### Computed mean nearest-neighbour distance and density of states near the Fermi level for crystals of space group P4/mmm

The mean nearest-neighbour distance and density of states near the Fermi level shown here for 6 crystals of space group P4/mmm were not measured but calculated, with PW91 as implemented in GPAW. The mean atomic mass given in the table was not a result of the calculations but followed directly from the chemical formula.

```
crystal  mean atomic mass (u)  mean nearest-neighbour distance (Å)  DOS within 0.2 eV of the Fermi level (states/eV per atom)
CsRb                    109.2                               5.2311                                                       0.98
LiMg                     15.6                               2.9800                                                       0.41
PdRu                    103.7                               2.7065                                                       1.56
ZrTaC2                   74.0                               2.2841                                                       0.29
HfTaC2                   95.9                               2.2740                                                       0.27
TiTaC2                   63.2                               2.2011                                                       0.30
```

The density of states near the Fermi level ranged from 0.27 states/eV per atom for HfTaC2 to 1.56 states/eV per atom for PdRu. A tendency was apparent for the density of states near the Fermi level to be higher in crystals whose mean nearest-neighbour distance was larger.

An exception to this tendency was CsRb: its mean nearest-neighbour distance was larger than that of PdRu (5.2311 Å against 2.7065 Å), yet its density of states near the Fermi level was lower (0.98 states/eV per atom against 1.56 states/eV per atom). For the rest of the table the mean density of states near the Fermi level was 0.98 states/eV per atom, whereas for the 3 crystals that contain tantalum it was 0.29 states/eV per atom.